### Calculation results for point defects in crystals that contain vanadium, maximum atomic spin moment and defect formation energy

The table covers 11 point defects in crystals that contain vanadium. Its columns give the maximum atomic spin moment and defect formation energy. Every value comes from a calculation with PBE in the unnamed code.

```
crystal    crystal structure                                              defect  max. spin moment of an atom (μB)  defect formation energy (eV)
VS2O8                     R3           O vacancy (site 3 of 8), cell of 32 atoms                              0.77                          2.05
V2Mn2O7                 C2/m           O vacancy (2-fold site), cell of 32 atoms                              3.77                          3.94
NbVO4                   Pmma  O vacancy (next to 1 Nb and 2 V), cell of 23 atoms                              1.22                          4.78
VNi3                  I4/mmm                  Ni-on-V antisite, cell of 36 atoms                              0.35                          0.17
VSi3C4                  P3m1          Si vacancy (site 2 of 3), cell of 31 atoms                              0.34                          5.77
V3Al3C4O4                 Pm           O vacancy (next to 3 V), cell of 27 atoms                              1.01                          4.58
V2Si3C5                 P3m1    C-on-Si antisite (site 3 of 3), cell of 40 atoms                              0.19                          3.78
BiVO4                   Pbcn           O vacancy (2-fold site), cell of 47 atoms                              0.64                          4.21
V2O3                    R-3c                         O vacancy, cell of 39 atoms                              1.12                          1.30
VMoN2               P6_3/mmc                         V vacancy, cell of 31 atoms                              0.40                          4.28
V2ZnO6                    C2                  Zn-on-V antisite, cell of 36 atoms                              0.74                          9.44
```

In defect formation energy, the Zn-on-V antisite in V2ZnO6 leads the table with 9.44 eV. The Ni-on-V antisite in VNi3 comes last with 0.17 eV. Sorting by the defect formation energy does not sort the maximum atomic spin moment in any clear way. No charged defects are included. The energies are for atom exchange with the pure elements.